Sheets that contain molybdenum: minimum direct gap and ionisation energy

Here we collect calculated values of the minimum direct gap and ionisation energy for 6 sheets that contain molybdenum. Every value comes from rev-vdW-DF2 calculations run in VASP. We take the structures as relaxed with PBE+D3(BJ), a separate method from the one behind the tabulated values.

| crystal | form | minimum direct gap (eV) | ionisation energy (eV) |
|---|---|---|---|
| MoS2 | single layer | 1.79 | 6.130 |
| WMoSe2S2 | single layer | 1.74 | 5.675 |
| Mo2SeS3 | single layer | 1.70 | 5.929 |
| MoSeS | single layer | 1.68 | 5.766 |
| MoSe2 | 2 layers | 1.52 | 5.268 |
| WMoSe4 | 2 layers | 1.31 | 5.224 |

As a general trend, a crystal with a higher ionisation energy tends to have a larger minimum direct gap too. Compare Mo2SeS3 with WMoSe2S2. The ionisation energy is 5.929 eV for Mo2SeS3 and 5.675 eV for WMoSe2S2, so Mo2SeS3 has the higher ionisation energy, but its minimum direct gap is smaller: 1.70 eV against 1.74 eV. The highest ionisation energy in the table belongs to MoS2, at 6.130 eV, and the lowest to WMoSe4, at 5.224 eV.